The formation energy, lattice parameter a and density of states near the Fermi level of crystals of space group I4mm that contain germanium

The table below lists the formation energy, lattice parameter a and density of states near the Fermi level of 10 crystals of space group I4mm that contain germanium, as calculated with HSE06 in the unnamed code.

```
crystal    formation energy (eV/atom)  a (Å)  DOS within 0.2 eV of the Fermi level (states/eV per atom)
ZrTi3Ge2                        -0.69   3.74                                                      0.747
HfTi3Ge2                        -0.66   3.73                                                      0.720
Ti3NbGe2                        -0.61   3.66                                                      0.584
SrRhGe3                         -0.64   4.45                                                      0.280
SrIrGe3                         -0.58   4.47                                                      0.273
SrNiGe3                         -0.45   4.34                                                      0.267
BaIn2AuGe                       -0.55   4.70                                                      0.259
SrAgGe3                         -0.25   4.56                                                      0.220
SrAuGe3                         -0.39   4.58                                                      0.189
BaAuSi2Ge                       -0.37   4.56                                                      0.181
```

The lattice parameter a and the density of states near the Fermi level generally moved in opposite directions: a larger lattice parameter a mostly went with a lower density of states near the Fermi level. This tendency did not hold for BaIn2AuGe and BaAuSi2Ge. Although BaIn2AuGe had the larger lattice parameter a (4.70 Å against 4.56 Å), its density of states near the Fermi level of 0.259 states/eV per atom was higher than the 0.181 states/eV per atom of BaAuSi2Ge. ZrTi3Ge2 and Ti3NbGe2 formed another exception. Even though ZrTi3Ge2 showed a larger lattice parameter a than Ti3NbGe2 (3.74 Å and 3.66 Å), the density of states near the Fermi level calculated for ZrTi3Ge2, 0.747 states/eV per atom, was higher than the 0.584 states/eV per atom calculated for Ti3NbGe2. Averaged over the 3 crystals that contain titanium, the lattice parameter a was 3.71 Å, and over the remaining ones 4.52 Å.